Here are 8 films with (11-20) faces together with their band gap and surface energy. These values are calculated, not measured: the method is PBE, and the program is GPAW.

```json
[
  {"crystal": "GaSb(11-20)", "crystal structure": "wurtzite", "film": "4.4 Å", "band gap (eV)": 1.35, "surface energy (J/m²)": 0.339},
  {"crystal": "Al2AsP(11-20)", "crystal structure": "P3m1", "film": "5.9 Å", "band gap (eV)": 1.10, "surface energy (J/m²)": 0.757},
  {"crystal": "MgZnCdO3(11-20)", "crystal structure": "P3m1", "film": "10.1 Å", "band gap (eV)": 1.06, "surface energy (J/m²)": 0.953},
  {"crystal": "Nb3VC2(11-20)", "crystal structure": "P3m1", "film": "4.6 Å", "band gap (eV)": 0.00, "surface energy (J/m²)": 2.934},
  {"crystal": "AgAu(11-20)", "crystal structure": "R-3m", "film": "5.9 Å", "band gap (eV)": 0.00, "surface energy (J/m²)": 0.911},
  {"crystal": "HfTaN2(11-20)", "crystal structure": "P-6m2", "film": "7.6 Å", "band gap (eV)": 0.00, "surface energy (J/m²)": 2.364},
  {"crystal": "GeC(11-20)", "crystal structure": "R-3m", "film": "13.0 Å", "band gap (eV)": 0.00, "surface energy (J/m²)": 1.301},
  {"crystal": "WC(11-20)", "crystal structure": "WC type", "film": "8.8 Å", "band gap (eV)": 0.00, "surface energy (J/m²)": 3.787}
]
```

Reading down the surface energy column, WC(11-20) has the highest value at 3.787 J/m², and GaSb(11-20) has the lowest at 0.339 J/m². Here the two properties run against each other: where the band gap is larger, the surface energy is usually lower. A departure from this is found for MgZnCdO3(11-20) and AgAu(11-20). Although the band gap of MgZnCdO3(11-20) is larger (1.06 eV versus 0.00 eV), its surface energy is higher (0.953 J/m² versus 0.911 J/m²). Splitting the table helps here. The 3 crystals that contain carbon average 2.674 J/m² in surface energy, while the rest average 1.065 J/m².